**Crystals of space group R-3m that contain sulfur: computed band gap, maximum zone-centre phonon frequency without LO shift, lattice parameter c and refractive index**

Calculated values of the band gap, maximum zone-centre phonon frequency without LO shift, lattice parameter c and refractive index are reported for 7 crystals of space group R-3m that contain sulfur. All calculations were performed with VASP at the PBE level.

<table>
<tr><th>crystal</th><th>band gap (eV)</th><th>max. phonon at Γ, no LO shift (cm⁻¹)</th><th>c (Å)</th><th>long-wavelength refractive index</th></tr>
<tr><td>CsLuS2</td><td>2.10</td><td>270</td><td>24.111</td><td>2.253</td></tr>
<tr><td>RbLuS2</td><td>2.32</td><td>272</td><td>23.002</td><td>2.210</td></tr>
<tr><td>KLuS2</td><td>2.35</td><td>274</td><td>22.065</td><td>2.208</td></tr>
<tr><td>KInS2</td><td>1.83</td><td>271</td><td>22.008</td><td>2.348</td></tr>
<tr><td>BaMgS2</td><td>1.96</td><td>257</td><td>20.333</td><td>2.364</td></tr>
<tr><td>NaLuS2</td><td>2.31</td><td>278</td><td>20.022</td><td>2.287</td></tr>
<tr><td>NaYbS2</td><td>2.38</td><td>278</td><td>20.000</td><td>2.263</td></tr>
</table>

A broad inverse correlation between band gap and refractive index is observed, with a larger band gap mostly going together with a lower refractive index. This tendency is not followed by NaYbS2 and RbLuS2. Although the band gap of NaYbS2 is larger (2.38 eV against 2.32 eV), its refractive index of 2.263 is higher than the 2.210 of RbLuS2. In the series NaLuS2 2.287, KLuS2 2.208, RbLuS2 2.210, CsLuS2 2.253, where a single element is replaced by the next member down its group, the refractive index does not change monotonically. With 2.364, the refractive index of BaMgS2 is the highest in the set. The lowest refractive index, 2.208, is calculated for KLuS2.